# Calculated formation energy and maximum zone-centre phonon frequency without LO shift of crystals of four elements

Listed below are the formation energy and maximum zone-centre phonon frequency without LO shift of 7 crystals of four elements, as calculated with SevenNet-l3i5 using SevenNet 0.13.0.

```
crystal,formation energy (eV/atom),"max. phonon at Γ, no LO shift (cm⁻¹)"
Al3Ga2CuO8 (Cm),-2.2064,815.60
Al4SeCN2 (I-42m),-0.7561,801.33
ZrNbPb2O6 (Pmm2),-2.1620,599.93
Sr2NbSbO6 (P4/mmm),-2.3245,544.62
NiPd3Si3Ge (Pm),-0.4881,337.22
Ga2Sb2P3Cl3 (Pmm2),-0.2305,333.37
AlGaInAs3 (Cm),-0.3619,326.24
```

- The highest maximum zone-centre phonon frequency without LO shift in the table is found for Al3Ga2CuO8, at 815.60 cm⁻¹, and the lowest for AlGaInAs3, at 326.24 cm⁻¹.
- The maximum zone-centre phonon frequencies without LO shift and formation energies in the table are broadly anticorrelated: crystals with a higher maximum zone-centre phonon frequency without LO shift mostly show a lower formation energy.
- Counter to this tendency, the formation energy of Al4SeCN2 (-0.7561 eV/atom) is higher than that of Sr2NbSbO6 (-2.3245 eV/atom), even though the maximum zone-centre phonon frequency without LO shift of Al4SeCN2 is higher (801.33 cm⁻¹ vs 544.62 cm⁻¹).
- Among the crystals in the table, 3 contain oxygen. Their mean maximum zone-centre phonon frequency without LO shift is 653.38 cm⁻¹, while that of the others is 449.54 cm⁻¹.